# Computed densities of states near the Fermi level across crystals that contain silicon

For 10 crystals that contain silicon, we calculated densities of states near the Fermi level with AM05, using SIESTA. The results are given in the following table. The geometries were taken from an earlier relaxation with r2SCAN. The mean atomic mass requires no calculation of the crystal. It is obtained from the formula alone. Not every crystal considered here is necessarily one that can be made. The calculations do not decide this, and some of the structures exist only on paper.

```
crystal	structure	DOS within 0.2 eV of the Fermi level (states/eV per atom)	mean atomic mass (u)
Si3Ge2SnC2	Cmm2	0.20	47
Pd3PtSi4	Pm	0.25	78
CoPt3Si4	Pm	0.28	95
Ti3Ta3Si4	Amm2	0.33	80
ZrRuSi	P-62m	0.46	73
ZrTi2PdSi4	Pm	0.46	51
Ni2Si	P6_3/mmc	0.57	48
CoNi2Pd3Si3	I-4m2	0.67	64
HfCoNiSi2	I-4m2	0.75	70
Ru2Si	P6_3/mmc	1.34	77
```

No clear connection between the mean atomic mass and the density of states near the Fermi level can be seen in these data. The highest density of states near the Fermi level in the table belongs to Ru2Si, at 1.34 states/eV per atom, and the lowest to Si3Ge2SnC2, at 0.20 states/eV per atom.